The maximum gap near the Fermi level and substitution energy of 9 germanium-doped crystals that contain oxygen were calculated with LDA in VASP and are tabulated below.

```
crystal	crystal structure	defect	max. gap near the Fermi level (eV)	substitution energy (eV)
CsAlO2	Fd-3m	Ge-doped, cell of 32 atoms	3.72	6.05
Mg2NbAlO6	R3	Ge-doped, cell of 40 atoms	3.50	5.01
Al3GaO6	R3	Ge-doped, cell of 40 atoms	3.51	3.01
Ag2SiTeO6	R3	Ge-doped, cell of 40 atoms	0.50	2.98
Mg2AlGa3O8	Imm2	Ge-doped, cell of 28 atoms	2.59	2.47
InGaZnO4	R3m	Ge-doped, cell of 28 atoms	1.13	1.66
GaInO3	R3c	Ge-doped, cell of 40 atoms	1.75	1.15
LiAsO3	R-3	Ge-doped, cell of 40 atoms	3.81	0.95
SnPbBi2O6	R3	Ge-doped, cell of 40 atoms	2.11	-0.44
```

The highest substitution energy, 6.05 eV, belongs to Ge-doped CsAlO2, the lowest, -0.44 eV, to Ge-doped SnPbBi2O6. No consistent connection between maximum gap near the Fermi level and substitution energy appears in the table. The substitution energy averages 4.13 eV among the 4 crystals that contain aluminium and 1.26 eV among the rest. Defect energies are for neutral defects, with atoms exchanged with the pure elements.